Calculations with PET-OMat-S in UPET were performed for 14 crystals of space group P-6m2, and the resulting mean nearest-neighbour distance and elastic constant C33 are collected in the table below. The mean atomic mass is included for reference. It is obtained from the formula, not from the calculations.

```
crystal   mean nearest-neighbour distance (Å)  C33 (GPa)  mean atomic mass (u)
InAg9Sn2                                 2.94        127                 110.3
K3Ag3Bi2                                 3.12         18                 107.4
CoAg2Sn2                                 2.68        158                 102.4
FePd9                                    2.72        257                 101.4
Cu6RhIr                                  2.59        275                  84.6
TaNb2P3                                  2.55        439                  76.6
ZrTiAs2                                  2.63        185                  72.2
Ru3Si2                                   2.45        364                  71.9
Co6NiAg                                  2.48        330                  65.0
Ru3MoSi4                                 2.48        396                  63.9
Fe3Ge2                                   2.39        284                  62.6
Ti6GaSb                                  2.88        203                  59.8
ZrNbC2                                   2.32        528                  52.0
BeSiN2                                   1.69        185                  16.3
```

- The elastic constant C33 ranges from 18 GPa for K3Ag3Bi2 to 528 GPa for ZrNbC2.
- As a rule, the crystals with the higher elastic constant C33 are those with the smaller mean nearest-neighbour distance.
- TaNb2P3 and BeSiN2 run against this tendency. Although TaNb2P3 has the higher elastic constant C33 (439 GPa, compared with 185 GPa for BeSiN2), its mean nearest-neighbour distance of 2.55 Å is larger than the 1.69 Å of BeSiN2.
- For the 4 crystals that contain silver, the mean elastic constant C33 is 158 GPa. For the remaining crystals it is 312 GPa.